Defect formation energy and outward shift of the neighbours for point defects in crystals that contain magnesium

This table holds 10 point defects in crystals that contain magnesium. Its columns give the defect formation energy and outward shift of the neighbours. All values came from r2SCAN+D3(BJ)-ATM calculations in the unnamed code.

| crystal | crystal structure | defect | defect formation energy (eV) | mean outward shift of neighbours (Å) |
|---|---|---|---|---|
| MgSiO3 | R3c | Mg vacancy, cell of 39 atoms | 9.1 | 0.088 |
| Mg2ZnO3 | P-3m1 | O vacancy (next to 6 Mg), cell of 23 atoms | 7.4 | 0.012 |
| Mg5Zn2O7 | C2/m | O vacancy (next to 5 Mg and 1 Zn), cell of 55 atoms | 6.6 | −0.018 |
| Mg2ZnCdO4 | Pmm2 | O vacancy (site 2 of 4), cell of 31 atoms | 5.6 | −0.022 |
| Mg4ZnHgSe2S4 | Cm | Mg vacancy (site 3 of 4), cell of 23 atoms | 4.8 | 0.241 |
| MgTe | rock salt | Te vacancy, cell of 53 atoms | 3.5 | 0.092 |
| MgBe2As2 | P-3m1 | Be-on-Mg antisite, cell of 45 atoms | 2.0 | −0.018 |
| MgSc | CsCl type | Sc-on-Mg antisite, cell of 32 atoms | 0.7 | 0.036 |
| MgVO2 | C2/m | V vacancy, cell of 31 atoms | 0.5 | 0.086 |
| MgCdSeS | P3m1 | S-on-Se antisite, cell of 36 atoms | −0.3 | −0.086 |

Of all the crystals, the Mg vacancy in Mg4ZnHgSe2S4 reached the largest outward shift of the neighbours: 0.241 Å. The S-on-Se antisite in MgCdSeS had the smallest outward shift of the neighbours: −0.086 Å. Knowing the outward shift of the neighbours did not help to predict the defect formation energy here. The two were not clearly related. All defects were neutral. Atoms were exchanged with the pure elements to get the energies.